I calculated the maximum atomic spin moment and band gap of 8 crystals that contain lead with HSEsol, using VASP, and the values are collected in the table below. The structures themselves come from an earlier relaxation with r2SCAN. The mean atomic mass is not something I calculated. It follows directly from the formula.

| crystal | structure | max. spin moment of an atom (μB) | band gap (eV) | mean atomic mass (u) |
|---|---|---|---|---|
| TaFePb2O6 | Pmm2 | 4.214 | 2.02 | 74.72 |
| TiVPb2O6 | P4/mmm | 1.115 | 0.00 | 60.92 |
| ZrRuPb2O6 | Fm-3m | 1.482 | 0.00 | 70.27 |
| CoCu2PbSe4 | I-42m | 2.430 | 0.00 | 88.64 |
| TiFePbBiO6 | Imm2 | 4.120 | 2.51 | 61.59 |
| ZrFePbBiO6 | Imm2 | 4.143 | 2.40 | 65.92 |
| TaRuPb2O6 | P4/mmm | 0.767 | 0.00 | 79.24 |
| ZrTiFe2Pb2Bi2O12 | C2 | 4.134 | 2.49 | 63.76 |

The spread in maximum atomic spin moment is set by TaFePb2O6, at 4.214 μB, and TaRuPb2O6, at 0.767 μB. There is a loose tendency for crystals with a larger band gap to have a larger maximum atomic spin moment too. Compare TiFePbBiO6 with TaFePb2O6. The band gap of TiFePbBiO6 is 2.51 eV, that of TaFePb2O6 2.02 eV, but the maximum atomic spin moment of TiFePbBiO6, 4.120 μB, is smaller than that of TaFePb2O6, 4.214 μB.